**Density and volume per atom of elemental crystals**

The table lists the density and volume per atom of 17 elemental crystals, calculated with HSE06 in the unnamed code.

| crystal | structure | density (g/cm³) | volume per atom (Å³) |
|---|---|---|---|
| Ru | hcp | 12.718 | 13.2 |
| Pd | hcp | 11.785 | 15.0 |
| Pt | fcc | 21.399 | 15.1 |
| Pt | R-3m | 21.271 | 15.2 |
| Pt | hcp | 21.233 | 15.3 |
| Mo | bcc | 10.329 | 15.4 |
| Mo | Cccm | 10.078 | 15.8 |
| W | bcc | 19.291 | 15.8 |
| W | Cccm | 18.768 | 16.3 |
| Ag | fcc | 10.104 | 17.7 |
| Nb | Cccm | 8.414 | 18.3 |
| Ga | I4/mmm | 6.266 | 18.5 |
| Si | diamond | 2.318 | 20.1 |
| Si | C2/m | 2.232 | 20.9 |
| Ge | diamond | 5.251 | 23.0 |
| In | I4/mmm | 7.157 | 26.6 |
| Pb | I4_1/amd | 10.777 | 31.9 |

The density and the volume per atom largely move in opposite directions. Pb and Ga go against this tendency: Pb has the higher density (10.777 g/cm³ against 6.266 g/cm³), yet its volume per atom is larger (31.9 Å³ against 18.5 Å³). Density equals the mean atomic mass over the volume per atom. The volume favours Ga, but the mass favours Pb by more (207 u against 70 u), so Pb ends up denser.